# Antimony-doped crystals: calculated substitution energy and distance to the site's neighbours

The following table summarizes calculated substitution energy and distance to the site's neighbours for 18 antimony-doped crystals. The calculations employed PET-OMat-S as implemented in UPET.

| crystal | crystal structure | defect | substitution energy (eV) | mean distance to neighbours (Å) |
|---|---|---|---|---|
| SiGe5N8 | I-4 | Sb-doped, cell of 28 atoms | 2.93 | 1.9803 |
| LiSi2N3 | Cmc2_1 | Sb-doped, cell of 36 atoms | 5.75 | 1.9829 |
| PbSe2 | I4/mcm | Sb-doped, cell of 24 atoms | 0.83 | 2.6090 |
| Zn3HgTe2S2 | P3m1 | Sb-doped, cell of 48 atoms | 1.24 | 2.6170 |
| HfSnS4 | Imma | Sb-doped, cell of 24 atoms | 0.57 | 2.6299 |
| HfNiSn | half-Heusler | Sb-doped, cell of 24 atoms | −0.14 | 2.6305 |
| TaTeF2 | P4/mmm | Sb-doped, cell of 32 atoms | 0.88 | 2.6603 |
| Pt4SiGe | C2/m | Sb-doped, cell of 24 atoms | 1.76 | 2.6638 |
| Pt3SiGe | Cmcm | Sb-doped, cell of 30 atoms | 0.59 | 2.6869 |
| Mn2SeS | R-3m | Sb-doped, cell of 28 atoms | 1.22 | 2.7411 |
| SiGe2Sn | P3m1 | Sb-doped, cell of 36 atoms | 0.40 | 2.7460 |
| MgCdTe2 | P3m1 | Sb-doped, cell of 36 atoms | 1.35 | 2.7617 |
| CuBi | NiAs type | Sb-doped, cell of 32 atoms | −0.20 | 2.7626 |
| Sn3Pb3Se5S | P3m1 | Sb-doped, cell of 48 atoms | 0.72 | 2.9168 |
| ZnCdTeSe | R3m | Sb-doped, cell of 28 atoms | 2.13 | 2.9530 |
| GeBi2Te4 | – | Sb-doped, sheet, cell of 28 atoms | 0.72 | 3.0191 |
| Mg2Pb4Se3S3 | Cm | Sb-doped, cell of 24 atoms | 2.07 | 3.0749 |
| KNaSe | half-Heusler | Sb-doped, cell of 24 atoms | 2.87 | 3.3335 |

The distance to the site's neighbours and the substitution energy do not appear to be correlated in any systematic way for these crystals. Of all entries, Sb-doped LiSi2N3 shows the highest substitution energy, 5.75 eV, whereas the substitution energy of Sb-doped CuBi, −0.20 eV, is the lowest. For the 4 entries that contain tin, the mean substitution energy amounts to 0.39 eV, as against 1.72 eV for the rest. The defects considered are neutral. Their energies are given for atoms exchanged with the pure elements.